Fermi velocities calculated for crystals that contain palladium

I calculated the Fermi velocities of 14 crystals that contain palladium with AM05, using SIESTA 5.4.2, and collected the results in the following table. The mean atomic mass in the table was not a result of the calculations but followed directly from the formula of each crystal.

```
crystal  structure  mean Fermi velocity (×10⁵ m/s)  mean atomic mass (u)
CoPdSO         R3m                           2.468                    53
LiGa2Pd    Heusler                          10.671                    63
TiZn2Pd    Heusler                           3.164                    71
Fe2Pd         Fmmm                           3.437                    73
LiPd2Ge    Heusler                           7.383                    73
TiPd        P4/mmm                           3.879                    77
FePd     CsCl type                           2.653                    81
CuPd2Sn    Heusler                           9.286                    99
AgPd          P3m1                           4.416                   107
CdPd        P4/mmm                          10.879                   109
Pd2Pt        P-3m1                           3.113                   136
AuPd          R-3m                           5.215                   152
HgPd        P4/mmm                           9.534                   154
PdPt3         Cmmm                           3.304                   173
```

The mean atomic mass and the Fermi velocity did not appear to be related in any clear way. For AuPd and HgPd, the mean atomic mass was nearly equal, 152 u against 154 u, yet the Fermi velocity differed clearly, 5.215 ×10⁵ m/s against 9.534 ×10⁵ m/s. The highest Fermi velocity in the table was found for CdPd, at 10.879 ×10⁵ m/s, while the lowest Fermi velocity was that of CoPdSO, at 2.468 ×10⁵ m/s.